Using GPAW with PBE+D3, we calculated the minimum direct gaps of 7 crystals that contain potassium. Here are the numbers. For the structures, we relied on a prior relaxation with PBE. The mean atomic mass needs no calculation of this kind, since the formula fixes it.

| crystal | mean atomic mass (u) | minimum direct gap (eV) |
|---|---|---|
| KNaTe2H2 (Pm) | 53 | 2.168 |
| K2CdAu4S4 (Ibam) | 101 | 2.111 |
| RbKIBr (P4/mmm) | 83 | 3.880 |
| KInSe2 (I-42d) | 78 | 1.401 |
| K3P (P6_3/mmc) | 37 | 0.302 |
| KLuTeSe (Pmm2) | 105 | 1.802 |
| CsKTe3 (Cmc2_1) | 111 | 0.519 |

For the minimum direct gap, the range runs from 0.302 eV for K3P up to 3.880 eV for RbKIBr. In this table there is no clear relation between the mean atomic mass and the minimum direct gap.